The mean nearest-neighbour distance and formation energy given here for 8 crystals that contain sodium were obtained by calculation, using r2SCAN as implemented in the unnamed code. The mean atomic mass needs no calculation. It is given by the formula of each crystal.

\begin{tabular}{lrrr}
\hline
crystal & mean atomic mass (u) & mean nearest-neighbour distance (Å) & formation energy (eV/atom) \\
\hline
Na3LiH8Cl4O4 (C2/m) & 14.5 & 1.4776 & -1.458 \\
Na3S2O (P3) & 24.8 & 2.0814 & -1.109 \\
Na2PdF4 (P2\_1/c) & 32.6 & 2.0590 & -2.335 \\
Na3CrCl6 (P-31c) & 33.4 & 2.4859 & -1.868 \\
NaSb (rock salt) & 72.4 & 3.1135 & 0.202 \\
NaCu4Sb2 (R-3m) & 74.4 & 2.6475 & -0.123 \\
NaSbSe2 (Pmmn) & 75.7 & 2.8395 & -0.718 \\
NaGaTe2 (I-42d) & 87.0 & 2.7476 & -0.721 \\
\hline
\end{tabular}

NaSb has the highest formation energy in this set, 0.202 eV/atom, while Na2PdF4 has the lowest, -2.335 eV/atom. As a general tendency, the formation energy is higher where the mean nearest-neighbour distance is larger.

Na2PdF4 and Na3LiH8Cl4O4 go against this tendency. The mean nearest-neighbour distance of Na2PdF4 (2.0590 Å) is larger than that of Na3LiH8Cl4O4 (1.4776 Å), yet its formation energy (-2.335 eV/atom) is lower than the formation energy of Na3LiH8Cl4O4 (-1.458 eV/atom). The mean formation energy is -0.213 eV/atom for the 3 crystals that contain antimony and -1.498 eV/atom for all the others. With a mean nearest-neighbour distance of 2.0814 Å for Na3S2O and 2.0590 Å for Na2PdF4, the two are close in this respect. Their formation energy, however, differs clearly, at -1.109 eV/atom against -2.335 eV/atom.